**Crystals of three elements: calculated elastic constant C11, volume per atom, transverse speed of sound and Young's modulus**

The table below lists the elastic constant C11, volume per atom, transverse speed of sound and Young's modulus of 17 crystals of three elements, calculated with PET-OMat-S in UPET 0.3.1.

```
crystal,C11 (GPa),volume per atom (Å³),transverse speed of sound (km/s),Young's modulus (GPa)
MgZn2Se3 (I-4m2),89.0,24.7,2.3,59.8
LaMnPb2 (I4/mmm),85.8,27.7,1.6,61.9
LaMg2Pd9 (R-3m),174.7,18.0,1.8,80.2
Li2CuSn (F-43m),74.2,15.6,2.5,81.0
CoNi2Ge6 (I4/mmm),158.7,15.4,2.1,86.7
Nb2SiC (R-3m),250.6,14.4,2.4,102.6
Ta2NbGe3 (P-3m1),199.5,18.3,2.0,113.4
CoCu2Ag (P-6m2),204.7,13.3,2.1,114.9
Mo3SiC4 (P-43m),263.0,12.3,2.7,124.5
KBiO3 (cubic perovskite),226.3,15.8,3.3,157.2
BaCrO3 (cubic perovskite),174.7,12.6,3.2,166.1
Al3Ru3W2 (P-6m2),313.8,14.7,2.4,168.5
MnFe3Pt4 (I4/mmm),282.1,14.2,2.2,191.2
FeCo2Ni (P4/mmm),235.9,11.0,3.1,214.1
Co2Ni9Pt (P-3m1),347.4,11.3,3.0,239.5
YSc2N3 (I4/mmm),355.5,12.7,5.3,319.0
WMo2N3 (P6_3/mmc),555.3,10.1,4.4,543.6
```

The transverse speed of sound ranges from 1.6 km/s for LaMnPb2 to 5.3 km/s for YSc2N3. In general, a higher transverse speed of sound goes with a higher Young's modulus, although the trend is not strict. The trend does not hold for MgZn2Se3 and Ta2NbGe3. Although the transverse speed of sound of MgZn2Se3 is higher, at 2.3 km/s compared with 2.0 km/s, its Young's modulus is lower: 59.8 GPa against 113.4 GPa.